**Films with (010) faces: mean nearest-neighbour distance, surface energy and band gap**

Below are 9 films with (010) faces. For each, mean nearest-neighbour distance, surface energy and band gap were computed with r2SCAN in the unnamed plane-wave code.

\begin{tabular}{lrrrrr}
\hline
crystal & crystal structure & film & mean nearest-neighbour distance (Å) & surface energy (J/m²) & band gap (eV) \\
\hline
Cd5HgO6(010) & C2/m & 10.0 Å & 2.28 & 1.50 & 0.0 \\
W2C(010) & Pbcn & 9.1 Å & 2.08 & 3.23 & 0.0 \\
Nb2AsP(010) & Imm2 & 11.9 Å & 2.53 & 2.64 & 0.0 \\
Al2GaInSbAs3(010) & Cm & 8.3 Å & 2.49 & 0.65 & 1.3 \\
InCdAgSe3(010) & Cm & 4.3 Å & 2.55 & 0.29 & 1.8 \\
TaVO5(010) & P2\_1/m & 3.7 Å & 1.75 & 0.60 & 2.3 \\
Mg2SnS3(010) & Immm & 5.5 Å & 2.53 & 0.16 & 2.4 \\
AlGaO3(010) & Cc & 8.4 Å & 1.72 & 1.19 & 3.7 \\
BaZnF4(010) & Cmc2\_1 & 14.6 Å & 2.10 & 0.35 & 5.4 \\
\hline
\end{tabular}

Sort the rows by surface energy, and the band gap mostly falls. One exception is AlGaO3(010). Its surface energy is higher than that of InCdAgSe3(010), 1.19 J/m² against 0.29 J/m². Yet its band gap is larger, 3.7 eV against 1.8 eV.